The table lists the calculated gap between filled and empty levels and maximum atomic spin moment of 6 nitrogen vacancies in crystals that contain nitrogen, obtained at the PBEsol level with Quantum ESPRESSO.

```
crystal	crystal structure	defect	gap between filled and empty levels (eV)	max. spin moment of an atom (μB)
Al5GaN6	P31m	N vacancy (site 3 of 3), cell of 35 atoms	0.101	0.07
Si2GeN4	Cc	N vacancy (site 3 of 4), cell of 27 atoms	0.162	0.09
Zr3Si3N8	R3	N vacancy (next to 3 Si), cell of 27 atoms	0.000	0.03
Hf3Ge3N8	R3	N vacancy (next to 1 Ge and 2 Hf), cell of 27 atoms	0.079	0.08
SiGe5N8	Pm	N vacancy (site 2 of 8), cell of 27 atoms	0.129	0.07
ScAl2GaN4	Pm	N vacancy (next to 1 Al, 1 Ga and 2 Sc), cell of 31 atoms	0.219	0.09
```

The largest gap between filled and empty levels belonged to the N vacancy in ScAl2GaN4 (0.219 eV), the smallest to the N vacancy in Zr3Si3N8 (0.000 eV). The gap between filled and empty levels and the maximum atomic spin moment tended to go up together in this table. A counterexample came from the N vacancy in SiGe5N8 and the N vacancy in Hf3Ge3N8: with 0.129 eV the gap between filled and empty levels of the N vacancy in SiGe5N8 was larger than the 0.079 eV of the N vacancy in Hf3Ge3N8, but its maximum atomic spin moment of 0.07 μB was smaller than 0.08 μB.